## Films that contain germanium compared by ionisation energy and band gap

For 6 films that contain germanium, the following table gives the ionisation energy and band gap as calculated with rev-vdW-DF2 in VASP.

```
crystal,film,ionisation energy (eV),band gap (eV)
GePbS2(110),"8 Å, Ge at the surface",5.50,0.8
GeTe(100),"12 Å, Ge at the surface",4.52,0.7
GePb2Se3(110),"13 Å, Ge at the surface",5.44,0.5
CdGeTe2(11-20),"8 Å, Cd at the surface",5.10,0.5
GePbTe2(100),"12 Å, Pb at the surface",4.10,0.4
GeSnTe2(11-20),"8 Å, Sn at the surface",4.24,0.2
```

On the whole, crystals with a larger band gap also have a higher ionisation energy, though not every pair follows this. GeTe(100) goes against this: its band gap is larger than that of GePb2Se3(110) (0.7 eV against 0.5 eV), yet its ionisation energy is lower (4.52 eV against 5.44 eV). Of all the crystals in the table, GePbS2(110) has the highest ionisation energy at 5.50 eV, while GePbTe2(100) has the lowest ionisation energy at 4.10 eV.